### Maximum atomic spin moments of crystals that contain zinc

For 8 crystals that contain zinc, the maximum atomic spin moments given below were obtained from PBEsol calculations performed with GPAW. The mean atomic mass was obtained from the formula and not from the calculations.

| crystal | mean atomic mass (u) | max. spin moment of an atom (μB) |
|---|---|---|
| CeZn2In3Rh (P-4m2) | 102.6 | 0.413 |
| MnZnTeSe (Cm) | 81.7 | 3.843 |
| Mn2ZnSe4 (spinel) | 70.2 | 3.393 |
| ZnFe2Ru (Heusler) | 69.5 | 2.503 |
| ZnCoSeO (P3m1) | 54.8 | 2.282 |
| Sr3ZnFe2O6 (P4/mmm) | 44.7 | 2.857 |
| ZnNi2O4 (I4_1/a) | 35.3 | 0.773 |
| Ti2ZnNiO6 (R3) | 31.6 | 1.525 |

Of all entries, MnZnTeSe shows the largest maximum atomic spin moment, 3.843 μB, and CeZn2In3Rh the smallest, 0.413 μB. In the present data, the mean atomic mass gives no reliable indication of the maximum atomic spin moment. The mean maximum atomic spin moment is 3.173 μB for the 3 crystals that contain selenium and 1.614 μB for the rest of the set.